### Sheets that contain tellurium: calculated ionisation energy, electron affinity and band gap

For 6 sheets that contain tellurium, the ionisation energy, electron affinity and band gap were calculated with optB86b-vdW, using VASP. The results are given in the table below. Before these calculations, the structures were relaxed with r2SCAN+D3(BJ).

```
crystal             form  ionisation energy (eV)  electron affinity (eV)  band gap (eV)
Sn4TeSe4S3      2 layers                   6.027                     5.4           0.59
BiSbTe3     single layer                   5.283                     4.5           0.77
AsPTe3          2 layers                   4.622                     4.3           0.35
As2Te3          2 layers                   4.865                     4.4           0.51
GaTe            3 layers                   4.914                     4.2           0.76
TiGeTe6         2 layers                   4.899                     4.6           0.33
```

As a general tendency, the ionisation energy is higher where the band gap is larger. An exception is found in BiSbTe3 and Sn4TeSe4S3: although the band gap of BiSbTe3 is larger (0.77 eV against 0.59 eV), its ionisation energy is lower than that of Sn4TeSe4S3 (5.283 eV against 6.027 eV). Among these crystals, the ionisation energy of Sn4TeSe4S3 is the highest, at 6.027 eV. That of AsPTe3 is the lowest, at 4.622 eV.